Crystals that contain sodium: Poisson's ratio, Debye temperature, elastic constant C11 and Young's modulus

This table covers 12 crystals that contain sodium and gives Poisson's ratio, Debye temperature, elastic constant C11 and Young's modulus for each. The values come from MACE-MPA-0 calculations run in MACE 0.3.16.

| crystal | structure | Poisson's ratio | elastic Debye temperature (K) | C11 (GPa) | Young's modulus (GPa) |
|---|---|---|---|---|---|
| NaNbO3 | R-3 | 0.277 | 413.98 | 169 | 91.0 |
| Na3LiI4 | P-43m | 0.407 | 91.77 | 15 | 7.2 |
| NaTa2O6 | Fd-3m | 0.238 | 418.32 | 145 | 138.0 |
| Na3LiNb4N8 | R-3m | 0.262 | 565.77 | 337 | 186.9 |
| NaTaO3 | R3c | 0.259 | 466.97 | 246 | 182.0 |
| NaBi2 | cubic Laves | 0.392 | 103.71 | 36 | 19.9 |
| NaZr2BiO6 | Fm-3m | 0.330 | 446.02 | 307 | 165.4 |
| NaLaO2 | I4_1/amd | 0.298 | 375.51 | 157 | 104.5 |
| NaTe2O6 | Fd-3m | 0.249 | 445.99 | 138 | 124.6 |
| NaCu3SO | R3m | 0.448 | 143.75 | 49 | 14.2 |
| NaLiNbSbS6 | R3 | 0.316 | 219.27 | 67 | 28.4 |
| Na3P | ReO3 type | 0.262 | 266.93 | 37 | 19.8 |

The Debye temperature ranges from 91.77 K for Na3LiI4 to 565.77 K for Na3LiNb4N8. Crystals with a higher Debye temperature tend to have a higher Young's modulus. Compare NaNbO3 with NaLaO2. The Debye temperature is 413.98 K for NaNbO3 and 375.51 K for NaLaO2. The Young's modulus is 91.0 GPa and 104.5 GPa. So NaNbO3 has the higher Debye temperature and yet the lower Young's modulus. The mean Debye temperature is 387.22 K for the 7 crystals that contain oxygen, and 249.49 K for the rest.

Some of these crystals exist only on paper. Calculations of this kind do not show which ones can be made.